### Volume per atom and formation energy for a set of crystals with the half-Heusler structure

For this exercise we took 12 crystals with the half-Heusler structure and calculated their volume per atom and formation energy with SevenNet-0, using SevenNet 0.13.0. The results are in the table. We did not calculate the mean atomic mass. It came straight from the formula of each crystal.

```
crystal  volume per atom (Å³)  mean atomic mass (u)  formation energy (eV/atom)
AgHgO                    17.0                 108.2                       0.087
NiMoSi                   14.4                  60.9                      -0.134
CoNiSi                   12.6                  48.6                      -0.106
NiSiAs                   14.8                  53.9                      -0.201
YPdBi                    25.5                 134.8                      -0.948
TaNiSi                   14.9                  89.2                      -0.421
CoMoSi                   14.1                  61.0                      -0.189
TiRhAs                   17.3                  75.2                      -0.852
MgPtSb                   21.4                 113.7                      -0.713
HfNiSi                   16.3                  88.4                      -0.743
YRuBi                    24.3                 133.0                      -0.454
HfCoSb                   20.9                 119.7                       0.135
```

Looking down the volume per atom column, we found the largest value for YPdBi (25.5 Å³) and the smallest for CoNiSi (12.6 Å³). When we sorted the crystals by mean atomic mass, the volume per atom mostly rose along with it: where the mean atomic mass was higher, the volume per atom was usually larger too. The trend did not hold for every pair. TaNiSi had the higher mean atomic mass (89.2 u against 75.2 u), yet its volume per atom (14.9 Å³) was smaller than that of TiRhAs (17.3 Å³). CoMoSi was also an exception: its mean atomic mass was higher than that of NiSiAs (61.0 u against 53.9 u), yet its volume per atom was smaller (14.1 Å³ against 14.8 Å³). Among the crystals, 6 contain silicon. Their mean volume per atom was 14.5 Å³, while the others had a mean volume per atom of 21.1 Å³.